## Calculated minimum direct gap, ionisation energy and electron affinity of sheets that contain selenium

Here we have 8 sheets that contain selenium. For each one the table gives the minimum direct gap, ionisation energy and electron affinity. These are calculated values, from PBE runs in GPAW 26.7.0. The structures used here were not relaxed with the same method. They had been relaxed with PBE+D3(BJ) first.

```
crystal            form  minimum direct gap (eV)  ionisation energy (eV)  electron affinity (eV)
BiSbTeSe2      3 layers                      0.5                   5.242                   4.766
Sb2Se3         2 layers                      0.9                   4.777                   3.991
Hf3Se2S4       2 layers                      0.8                   5.882                   5.208
Bi2Te2Se   single layer                      1.2                   5.351                   4.439
InSe           2 layers                      1.2                   5.425                   4.319
SnSe2          4 layers                      0.9                   5.641                   5.060
PtSnSe4    single layer                      1.3                   5.392                   4.505
ZrSe2          2 layers                      0.9                   5.986                   5.642
```

A rough rule holds in this set. A larger electron affinity tends to come with a higher ionisation energy. Treat it as a tendency only. The trend does not hold for every pair. Compare BiSbTeSe2 with InSe. The electron affinity of BiSbTeSe2 is 4.766 eV, that of InSe is 4.319 eV. But the ionisation energy of BiSbTeSe2 is lower, at 5.242 eV against 5.425 eV. In this set, ZrSe2 has the highest ionisation energy: 5.986 eV. Sb2Se3 lies at the other end, with 4.777 eV.